### Crystals of the CsCl type that contain gold and their calculated density and volume per atom

For this numerical experiment the density and volume per atom of 6 crystals of the CsCl type that contain gold were calculated with SevenNet-0, using SevenNet, and the results are collected in the following table. Unlike the other columns, the mean atomic mass was not calculated but derived from the formula of each crystal.

| crystal | mean atomic mass (u) | density (g/cm³) | volume per atom (Å³) |
|---|---|---|---|
| MgAu | 111 | 10.158 | 18.1 |
| MnAu | 126 | 12.431 | 16.8 |
| LuAu | 186 | 14.024 | 22.0 |
| LiAu | 102 | 10.971 | 15.4 |
| TiAu | 122 | 11.562 | 17.6 |
| AuIr | 195 | 19.967 | 16.2 |

Comparing the mean atomic mass with the volume per atom, we find no consistent pattern in these data. At the upper end of the volume per atom values stands LuAu with 22.0 Å³, and at the lower end stands LiAu with 15.4 Å³.